Table of volume per atom and density for crystals that contain aluminium

The following table collects the calculated volume per atom and density of 14 crystals that contain aluminium. The calculations were carried out in MACE 0.3.16 at the MACE-MPA-0 level. Unlike the other columns, the mean atomic mass is obtained from the formula and not from calculation.

| crystal | structure | mean atomic mass (u) | volume per atom (Å³) | density (g/cm³) |
|---|---|---|---|---|
| Al2NiPt | Pmn2_1 | 76.93 | 14.06 | 9.08 |
| AlInSbP | R3m | 73.63 | 27.42 | 4.46 |
| AlGaCu2Se4 | I-4 | 67.46 | 22.46 | 4.99 |
| Nb3Al7Ru2 | Fmmm | 55.81 | 15.75 | 5.88 |
| Al2Ga2Ni7 | P-6m2 | 54.93 | 12.48 | 7.31 |
| Al5GaAs6 | Pmm2 | 54.51 | 23.43 | 3.86 |
| AlCu3 | Fm-3m | 54.41 | 12.47 | 7.25 |
| TiTaAl6 | C2/m | 48.84 | 15.40 | 5.27 |
| Al2BiAsO6 | Pm | 43.39 | 11.95 | 6.03 |
| Sc2AlBiO6 | R32 | 42.19 | 12.68 | 5.53 |
| SrHfAl2O6 | Imm2 | 41.61 | 10.61 | 6.51 |
| SrAl2SnO6 | P4/mmm | 35.63 | 10.86 | 5.45 |
| V4AlC3 | P6_3/mmc | 33.35 | 10.41 | 5.32 |
| Na2AlGaO4 | P-3m1 | 25.84 | 12.13 | 3.54 |

The volume per atom ranges from 10.41 Å³ for V4AlC3 to 27.42 Å³ for AlInSbP. The mean atomic mass and the volume per atom tend to rise together across the table. An exception is Al2NiPt compared with Al5GaAs6. Although Al2NiPt has the higher mean atomic mass, 76.93 u against 54.51 u, its volume per atom of 14.06 Å³ is smaller than the 23.43 Å³ of Al5GaAs6. For Al2Ga2Ni7 and Al5GaAs6, nearly equal values of mean atomic mass (54.93 u, 54.51 u) are accompanied by clearly different values of volume per atom (12.48 Å³, 23.43 Å³).